## Crystals with the zinc-blende structure: lattice parameter a, maximum zone-centre phonon frequency without LO shift and density

The table below lists lattice parameter a, maximum zone-centre phonon frequency without LO shift and density for 8 crystals with the zinc-blende structure, calculated with HSE06 in VASP.

```
crystal  a (Å)  max. phonon at Γ, no LO shift (cm⁻¹)  density (g/cm³)
BP       4.519                                 843.1             3.01
BN       3.598                                1082.4             3.54
SiGe     5.548                                 421.8             3.92
AlSb     6.171                                 320.3             4.20
InP      5.900                                 299.5             4.72
BAs      4.770                                 720.5             5.25
CdSe     6.148                                 163.2             5.47
CdTe     6.563                                 136.9             5.64
```

Values of density range from 3.01 g/cm³ for BP to 5.64 g/cm³ for CdTe. Density generally runs against maximum zone-centre phonon frequency without LO shift: crystals whose maximum zone-centre phonon frequency without LO shift is higher mostly have a lower density. The tendency does not hold for BAs and AlSb. With maximum zone-centre phonon frequency without LO shift values of 720.5 cm⁻¹ and 320.3 cm⁻¹, the density of BAs is higher: 5.25 g/cm³ against 4.20 g/cm³. Mean density is 3.93 g/cm³ for the 3 crystals that contain boron and 4.79 g/cm³ for the rest.